Calculated values of effective hole mass, minimum direct gap and formation energy for crystals that contain yttrium

The table lists the effective hole mass, minimum direct gap and formation energy of 15 crystals that contain yttrium, which we calculate with r2SCAN in VASP 6.6.1. Unlike the other columns, the mean atomic mass follows directly from the formula.

| crystal | structure | mean atomic mass (u) | hole mass (mₑ) | minimum direct gap (eV) | formation energy (eV/atom) |
|---|---|---|---|---|---|
| RbYTeO | Pmm2 | 79.49 | 0.41 | 0.53 | -2.0131 |
| YAgS2 | P3m1 | 65.22 | 1.00 | 2.69 | -1.5743 |
| LuYTaNbO8 | P2 | 55.48 | 1.79 | 4.22 | -3.5370 |
| Y2GaInS6 | P-6m2 | 55.47 | 0.73 | 0.74 | -1.4853 |
| K2Y2S3O | Pm | 46.02 | 0.71 | 2.75 | -2.3535 |
| LaYNb2O8 | P2 | 45.13 | 1.95 | 4.06 | -3.4897 |
| LuYSi2O7 | C2 | 39.28 | 2.55 | 5.36 | -3.5387 |
| YSc2N3 | C2/c | 36.81 | 0.36 | 1.09 | -2.0969 |
| Y3Al2BN6 | P3m1 | 34.63 | 2.10 | 2.28 | -1.1332 |
| YSc4N5 | Immm | 33.88 | 0.36 | 0.90 | -2.1353 |
| YSc2AlN4 | I-4m2 | 32.73 | 0.37 | 0.83 | -1.7555 |
| YAl4Ga3N8 | Cm | 32.38 | 3.14 | 3.16 | -1.2114 |
| YSc4BN6 | P3m1 | 30.30 | 2.81 | 1.91 | -1.4885 |
| LiYTi2O6 | Pmn2_1 | 28.76 | 1.76 | 3.35 | -3.3894 |
| YAl5N6 | P-3m1 | 25.65 | 0.49 | 1.60 | -1.4113 |

We see effective hole mass and minimum direct gap move together in most rows: a crystal with a larger effective hole mass usually has a larger minimum direct gap. The tendency does not hold for YSc4BN6 and LiYTi2O6. Although YSc4BN6 has the larger effective hole mass of the two, 2.81 mₑ against 1.76 mₑ, its minimum direct gap of 1.91 eV is smaller than the 3.35 eV of LiYTi2O6. The 6 crystals that contain oxygen have a mean minimum direct gap of 3.38 eV, the others one of 1.69 eV.